I calculated the band gap and mean nearest-neighbour distance for 8 crystals that contain selenium with r2SCAN+D4, using the unnamed code, and list the results below. Note on the table: the mean atomic mass is taken from the formula and is not a calculated quantity.

| crystal | structure | band gap (eV) | mean atomic mass (u) | mean nearest-neighbour distance (Å) |
|---|---|---|---|---|
| AlIn3Se4 | P1 | 1.611 | 86 | 2.55 |
| Cu2Se | Pn-3m | 1.964 | 69 | 2.23 |
| Na2H6SeSO10 | P1 | 4.844 | 16 | 1.34 |
| H8SeC13 | P2/c | 2.502 | 11 | 1.19 |
| Zn2SeS | I-42d | 2.292 | 60 | 2.36 |
| AlInSe2 | Cm | 1.829 | 75 | 2.49 |
| Cu4SeO | P-43m | 1.403 | 58 | 1.90 |
| Li2Ga2Se3S | P3m1 | 0.000 | 53 | 2.44 |

AlIn3Se4 has the largest mean nearest-neighbour distance in the table, at 2.55 Å, and H8SeC13 the smallest, at 1.19 Å. I see a general tendency for mean nearest-neighbour distance and mean atomic mass to increase together. The tendency does not hold for Li2Ga2Se3S and Cu2Se. Although Li2Ga2Se3S has the larger mean nearest-neighbour distance, 2.44 Å compared with 2.23 Å, its mean atomic mass of 53 u is lower than the 69 u of Cu2Se.